The following table contains calculated values of band gap on the k-point mesh and net spin moment per atom for 10 crystals of space group P-1 that contain oxygen. The calculations were carried out in VASP 6.6.1 with PBE+U. Gaps under 0.1 eV are given as zero.

```
crystal       gap on the k-point mesh (eV)  net moment per atom (μB)
LaMnW2O8                               2.3                     0.333
Rb2Fe3Ge5O14                           1.3                     0.167
K4Co3O5                                1.3                     0.000
LiV8GaO16                              1.3                     0.000
MnBi2O2F5                              1.2                     0.400
Fe3SeO6                                0.9                     0.000
MnAg3I6O18                             0.8                     0.143
La4MnFe3O12                            0.8                     0.050
MnFe2NiO6                              0.5                     0.100
Cr3Ag2Se6O18                           0.0                     0.290
```

The band gap on the k-point mesh does not follow the net spin moment per atom in any clear way for the crystals listed here.

Calculations of this kind do not show whether all of these crystals can be made. Some of them exist only on paper.